# Table of density, volume per atom and band gap for crystals of space group Imm2

The table lists density, volume per atom and band gap for 6 crystals of space group Imm2. All values were calculated with PBEsol in GPAW 26.7.0.

| crystal | density (g/cm³) | volume per atom (Å³) | band gap (eV) |
|---|---|---|---|
| AlIn2As3 | 5.089 | 26.2 | 0.314 |
| Ge4Sn | 5.414 | 25.1 | 0.000 |
| Si3Ge2Sn | 4.162 | 23.2 | 0.212 |
| AlInBAs3 | 4.956 | 21.1 | 0.187 |
| Ta3As2P | 12.098 | 16.6 | 0.000 |
| HfTiNb2Si8 | 5.936 | 14.8 | 0.000 |

Most pairs of crystals follow one pattern. The one with the larger band gap has the lower density. One exception is AlIn2As3 against Si3Ge2Sn. AlIn2As3 has the larger band gap (0.314 eV against 0.212 eV), but its density is higher: 5.089 g/cm³ against 4.162 g/cm³.